14 crystals of space group Amm2 are listed below with their density of states near the Fermi level and volume per atom. All values were calculated with PBE in VASP. PBE typically overestimates volumes a little. Densities are then slightly underestimated.

| crystal | DOS within 0.2 eV of the Fermi level (states/eV per atom) | volume per atom (Å³) |
|---|---|---|
| TaNb4CN4 | 0.334 | 11.044 |
| YCoC2 | 0.402 | 12.056 |
| Zn3CuO4 | 0.388 | 12.277 |
| CoNi3Pd2 | 1.395 | 12.495 |
| VSi | 0.557 | 13.207 |
| HfNbSi4 | 0.466 | 15.729 |
| TaNb2P3 | 0.206 | 15.983 |
| TaW | 0.727 | 17.069 |
| Si7C | 0.085 | 17.666 |
| In4AsN3 | 0.125 | 19.080 |
| InAg2 | 0.302 | 19.846 |
| Li4SiSnAs4 | 0.273 | 21.284 |
| TaVS5 | 0.619 | 24.045 |
| SrZrGa2Pb2 | 0.526 | 27.372 |

Across these crystals, the density of states near the Fermi level does not follow the volume per atom in any clear way. Si7C sits at the bottom in density of states near the Fermi level with 0.085 states/eV per atom. CoNi3Pd2 sits at the top with 1.395 states/eV per atom. For Zn3CuO4 and CoNi3Pd2 the volume per atom agrees closely (12.277 Å³, 12.495 Å³), while the density of states near the Fermi level differs clearly (0.388 states/eV per atom, 1.395 states/eV per atom).